Listed below are 11 crystals that contain aluminium together with their basal-plane product of resistivity and mean free path, Drude plasma energy, c-axis phonon-limited resistivity at 300 K and volume per atom, as obtained from calculations with r2SCAN in the unnamed plane-wave code.

<table>
<tr><th>crystal</th><th>structure</th><th>basal-plane product of resistivity and mean free path (×10⁻¹⁶ Ω m²)</th><th>Drude plasma energy (eV)</th><th>c-axis phonon-limited resistivity at 300 K (μΩ cm)</th><th>volume per atom (Å³)</th></tr>
<tr><td>Hf2Al3Rh</td><td>R-3m</td><td>15.65</td><td>4.06</td><td>19</td><td>16.65</td></tr>
<tr><td>AlAg5</td><td>P-62m</td><td>12.13</td><td>7.60</td><td>4</td><td>16.85</td></tr>
<tr><td>AlRu5</td><td>P-62m</td><td>8.87</td><td>4.35</td><td>68</td><td>13.60</td></tr>
<tr><td>Al2Ir</td><td>P4/mmm</td><td>10.67</td><td>6.86</td><td>13</td><td>16.93</td></tr>
<tr><td>AlCo2Ge2</td><td>P-3m1</td><td>13.37</td><td>4.11</td><td>19</td><td>13.23</td></tr>
<tr><td>AlB2</td><td>P6/mmm</td><td>11.28</td><td>9.16</td><td>4</td><td>8.45</td></tr>
<tr><td>AlRh2W</td><td>P4/mmm</td><td>13.47</td><td>5.36</td><td>6</td><td>13.89</td></tr>
<tr><td>TiAl3</td><td>I4/mmm</td><td>14.00</td><td>4.38</td><td>10</td><td>15.55</td></tr>
<tr><td>Al3Ni2Pt</td><td>P4/mmm</td><td>7.86</td><td>6.77</td><td>12</td><td>12.65</td></tr>
<tr><td>Ti2AlN</td><td>R3m</td><td>12.70</td><td>3.87</td><td>35</td><td>13.07</td></tr>
<tr><td>Al2SbP</td><td>R-3m</td><td>10.92</td><td>6.41</td><td>22</td><td>19.55</td></tr>
</table>

Ordering the crystals by Drude plasma energy shows that the c-axis phonon-limited resistivity at 300 K mostly runs the other way. Those with a higher Drude plasma energy usually have a lower c-axis phonon-limited resistivity at 300 K. The trend does not hold for all pairs. The Drude plasma energy of Al2Ir is higher than that of AlRh2W (6.86 eV against 5.36 eV), but its c-axis phonon-limited resistivity at 300 K is higher (13 μΩ cm against 6 μΩ cm).